## Results for crystals of space group P3m1 that contain selenium: transverse speed of sound, maximum zone-centre phonon frequency without LO shift and density

For 9 crystals of space group P3m1 that contain selenium, the transverse speed of sound, maximum zone-centre phonon frequency without LO shift and density were calculated with Stillinger-Weber, using LAMMPS, and are collected in the table below.

```
crystal,transverse speed of sound (km/s),"max. phonon at Γ, no LO shift (cm⁻¹)",density (g/cm³)
Cd6Te3Se2S,2.086,340.75,5.715
Cd3Hg3SeS5,2.176,374.01,6.409
Cd6TeSeS4,2.546,369.43,5.239
ZnCdSe2,2.327,317.88,5.557
Zn6Te3Se2S,2.518,411.46,5.309
Hg6Te2Se3S,1.430,326.12,8.156
Cd3SeS2,2.702,371.61,5.161
Hg6Te3Se2S,1.413,321.37,8.135
Zn3CdTe3Se,1.968,298.88,5.688
```

As a tendency, a higher density goes with a lower transverse speed of sound. A few crystals may depart from it. Not every pair follows the tendency. Cd3Hg3SeS5 has the higher density (6.409 g/cm³, compared with 5.688 g/cm³ for Zn3CdTe3Se), yet its transverse speed of sound is higher (2.176 km/s, compared with 1.968 km/s). Consider Zn6Te3Se2S 2.518 km/s, Cd6Te3Se2S 2.086 km/s, Hg6Te3Se2S 1.413 km/s. Replacing one element with the next one down its group lowers the transverse speed of sound at every step.